This table covers densities of states near the Fermi level for 16 crystals that contain oxygen. The numbers come from calculations. They were run in VASP with revTPSS. The structures came from an earlier relaxation. That relaxation used PBEsol. The mean atomic mass is known from the formula alone. The calculations do not produce it.

```
crystal     structure  mean atomic mass (u)  DOS within 0.2 eV of the Fermi level (states/eV per atom)
Ba2CuHgO4      P4/mmm                 75.35                                                       0.09
InCd2PO2       I4/mmm                 67.10                                                       0.10
Mg2CdFeO4      P4/mmm                 35.11                                                       0.26
HfRuPb2O6        I4/m                 79.00                                                       0.28
SrFeCO2        P4/mmm                 37.49                                                       0.32
CaNb2PbO6      P4/mmm                 52.91                                                       0.32
NaLaTaFeO6      F-43m                 49.47                                                       0.38
VO2          P4_2/mnm                 27.65                                                       0.45
HfFe2PbO6         R32                 59.34                                                       0.46
IrO2           rutile                 74.74                                                       0.47
Sr2ZrRuO6        C2/m                 46.35                                                       0.52
Sn6O            P-31m                104.04                                                       0.54
ZnCu2PbO4       P-3m1                 57.96                                                       0.58
CaRuO3         I4/mcm                 37.83                                                       0.69
Ti6O            P-31m                 43.31                                                       0.71
ZrNbO4           R-3m                 41.35                                                       0.91
```

The top value of the density of states near the Fermi level belongs to ZrNbO4: 0.91 states/eV per atom. The bottom value belongs to Ba2CuHgO4: 0.09 states/eV per atom. Compare the mean atomic mass with the density of states near the Fermi level. No clear pattern appears. A similar mean atomic mass does not mean a similar density of states near the Fermi level. Ba2CuHgO4 has 75.35 u and IrO2 has 74.74 u. Yet their density of states near the Fermi level values are 0.09 states/eV per atom and 0.47 states/eV per atom.